We calculate the density and volume per atom of 8 crystals of three elements with PBE, using VASP 6.6.1, and collect the results in the table below. You do not need a calculation for the mean atomic mass, since the formula already gives it.

```json
[
  {"crystal": "Ta3BN3", "structure": "Pm-3m", "mean atomic mass (u)": 85, "density (g/cm³)": 12.0, "volume per atom (Å³)": 11.8},
  {"crystal": "TiNi3Si4", "structure": "Pm", "mean atomic mass (u)": 42, "density (g/cm³)": 5.4, "volume per atom (Å³)": 12.8},
  {"crystal": "Zn3InN3", "structure": "Pm-3m", "mean atomic mass (u)": 50, "density (g/cm³)": 5.2, "volume per atom (Å³)": 16.3},
  {"crystal": "CaOs2H", "structure": "P4/mmm", "mean atomic mass (u)": 105, "density (g/cm³)": 10.6, "volume per atom (Å³)": 16.5},
  {"crystal": "HfNbSe4", "structure": "P-6m2", "mean atomic mass (u)": 98, "density (g/cm³)": 7.7, "volume per atom (Å³)": 21.1},
  {"crystal": "Ga2SiS", "structure": "P2_1", "mean atomic mass (u)": 50, "density (g/cm³)": 3.7, "volume per atom (Å³)": 22.4},
  {"crystal": "AlGa2As3", "structure": "P6_3mc", "mean atomic mass (u)": 65, "density (g/cm³)": 4.6, "volume per atom (Å³)": 23.6},
  {"crystal": "Na4AlO", "structure": "F-43m", "mean atomic mass (u)": 22, "density (g/cm³)": 1.6, "volume per atom (Å³)": 23.9}
]
```

Of all entries, Na4AlO shows the largest volume per atom (23.9 Å³) and Ta3BN3 the smallest (11.8 Å³). The volume per atom and the density mostly move in opposite directions: where the volume per atom is larger, the density is usually lower. The tendency breaks for CaOs2H and TiNi3Si4. With 16.5 Å³ against 12.8 Å³, the volume per atom of CaOs2H is larger, yet its density (10.6 g/cm³) is higher than that of TiNi3Si4 (5.4 g/cm³). Although CaOs2H has the larger volume per atom, it is the denser of the two, because its atoms are heavier on average: 105 u against 42 u for TiNi3Si4. The volume per atom is 16.3 Å³ for Zn3InN3 and 16.5 Å³ for CaOs2H, almost equal. The density, however, is 5.2 g/cm³ for Zn3InN3 and 10.6 g/cm³ for CaOs2H.

The densities here are likely slightly too low, since PBE usually gives volumes slightly above experiment.